We tabulate the bulk modulus, Poisson's ratio and density for 14 crystals of three elements. Every entry was calculated. The method is PET-MAD-S 1.6, and the program is UPET.

<table>
<tr><th>crystal</th><th>bulk modulus (GPa)</th><th>Poisson's ratio</th><th>density (g/cm³)</th></tr>
<tr><td>NbVB4 (Immm)</td><td>220.56</td><td>0.14</td><td>6.0</td></tr>
<tr><td>HfWN2 (Ama2)</td><td>287.16</td><td>0.19</td><td>14.9</td></tr>
<tr><td>ZrHfN2 (Fdd2)</td><td>225.94</td><td>0.20</td><td>10.5</td></tr>
<tr><td>K2SeS2 (Cmc2_1)</td><td>19.15</td><td>0.25</td><td>2.6</td></tr>
<tr><td>Al6AsP5 (P3m1)</td><td>77.60</td><td>0.25</td><td>2.6</td></tr>
<tr><td>NbAlRu2 (Heusler)</td><td>211.05</td><td>0.27</td><td>9.2</td></tr>
<tr><td>ScGa2N3 (Cm)</td><td>165.72</td><td>0.31</td><td>5.1</td></tr>
<tr><td>Zn3Cd4Te7 (Imm2)</td><td>41.01</td><td>0.32</td><td>5.7</td></tr>
<tr><td>Bi2Cl5F (I4/mmm)</td><td>39.35</td><td>0.33</td><td>3.5</td></tr>
<tr><td>PtWMo2 (Amm2)</td><td>246.99</td><td>0.34</td><td>15.2</td></tr>
<tr><td>Rb2CdI4 (I4/mmm)</td><td>12.78</td><td>0.36</td><td>4.1</td></tr>
<tr><td>InAgO2 (R-3m)</td><td>118.17</td><td>0.39</td><td>7.2</td></tr>
<tr><td>Hg4TeSe3 (Cm)</td><td>43.16</td><td>0.39</td><td>7.8</td></tr>
<tr><td>InCuAg2 (I-4m2)</td><td>90.27</td><td>0.41</td><td>9.7</td></tr>
</table>

The highest bulk modulus belongs to HfWN2, with 287.16 GPa. The lowest belongs to Rb2CdI4, with 12.78 GPa. Crystals with a higher density mostly have a higher bulk modulus as well. This is a tendency, not a strict rule.

An exception: Hg4TeSe3 has a density of 7.8 g/cm³, above the 5.1 g/cm³ of ScGa2N3. Its bulk modulus, 43.16 GPa, is lower than the 165.72 GPa of ScGa2N3. Consider the 3 crystals that contain nitrogen. On average their bulk modulus is 226.27 GPa. The other crystals average 101.83 GPa.